# Calculated formation energy, volume per atom and density for crystals of space group I-4m2

The table lists the formation energy, volume per atom and density of 12 crystals of space group I-4m2, calculated with PBE in VASP 6.6.1. The column of mean atomic mass is determined by the formula, not by the calculations.

| crystal | formation energy (eV/atom) | mean atomic mass (u) | volume per atom (Å³) | density (g/cm³) |
|---|---|---|---|---|
| VWMo2Si8 | −0.4356 | 54.28 | 13.435 | 6.71 |
| ScAl2Ga4SbN8 | −0.5250 | 38.23 | 12.690 | 5.00 |
| Si9C | 0.1652 | 26.48 | 18.159 | 2.42 |
| CaFeCoAs2 | −0.5747 | 60.94 | 16.859 | 6.00 |
| GaIn2As3 | −0.2574 | 87.35 | 27.622 | 5.25 |
| Hg5TeSe4 | −0.1895 | 144.64 | 31.991 | 7.51 |
| GaInGeSe4 | −0.2665 | 81.87 | 23.962 | 5.67 |
| ZrPtRuSi2 | −0.8602 | 88.71 | 15.792 | 9.33 |
| InPb | 0.1093 | 161.01 | 30.839 | 8.67 |
| ZrPdRuSi2 | −0.7694 | 70.98 | 15.715 | 7.50 |
| ZrNiRuSi2 | −0.7862 | 61.43 | 14.698 | 6.94 |
| PbSb | 0.0545 | 164.48 | 31.674 | 8.62 |

The formation energy is highest for Si9C (0.1652 eV/atom) and lowest for ZrPtRuSi2 (−0.8602 eV/atom). Crystals with a larger volume per atom tend to have a higher formation energy as well. The trend does not hold for ZrPtRuSi2 and ScAl2Ga4SbN8. Although the volume per atom of ZrPtRuSi2 is larger (15.792 Å³ compared with 12.690 Å³), its formation energy is lower, at −0.8602 eV/atom against −0.5250 eV/atom. Averaged over the 3 crystals that contain zirconium, the formation energy is −0.8053 eV/atom, against −0.2133 eV/atom for the other crystals. Along the series ZrNiRuSi2 −0.7862 eV/atom, ZrPdRuSi2 −0.7694 eV/atom, ZrPtRuSi2 −0.8602 eV/atom, the formation energy changes direction as the element moves down its group.

Some of these crystals exist only on paper, and calculations of this kind cannot show whether all of them can be made.